## Calculated Poisson's ratio, transverse speed of sound and electron mean free path at 300 K of crystals that contain titanium

This data set lists the Poisson's ratio, transverse speed of sound and electron mean free path at 300 K of 11 crystals that contain titanium, all calculated with PBEsol in the unnamed code.

| crystal | structure | Poisson's ratio | transverse speed of sound (km/s) | electron mean free path at 300 K (nm) |
|---|---|---|---|---|
| HfTiC2 | I4_1/amd | 0.2094 | 4.42 | 18.21 |
| Ti2VSi4Ge2 | C222 | 0.1732 | 4.90 | 12.65 |
| TiVB2 | P4/mmm | 0.2604 | 5.03 | 12.38 |
| HfTiC | R3m | 0.2588 | 2.99 | 5.74 |
| TiTa2N3 | Amm2 | 0.2233 | 4.25 | 5.35 |
| ZrHfTiN3 | Imm2 | 0.2462 | 4.29 | 3.94 |
| TiTaMo2 | Cmm2 | 0.3428 | 2.59 | 3.83 |
| TiAl2W5 | P-4m2 | 0.2708 | 3.06 | 3.69 |
| TiTaW2 | Cmm2 | 0.3486 | 2.22 | 3.56 |
| ZrHfTi2N4 | I-4m2 | 0.2442 | 4.57 | 3.46 |
| Zr2TiNiSi4 | Pm | 0.3803 | 2.61 | 3.29 |

- In general, the electron mean free path at 300 K runs against the Poisson's ratio: where the Poisson's ratio is higher, the electron mean free path at 300 K is usually shorter.
- An example that runs the other way is TiVB2, whose Poisson's ratio of 0.2604 is higher than the 0.2442 of ZrHfTi2N4, while its electron mean free path at 300 K, 12.38 nm, is longer than the 3.46 nm found for ZrHfTi2N4.
- Averaged over the 3 crystals that contain zirconium, the electron mean free path at 300 K is 3.56 nm. For the remaining crystals the mean is 8.18 nm.

Whether every crystal in this set can be made is not something these calculations reveal, and some of the structures exist only on paper.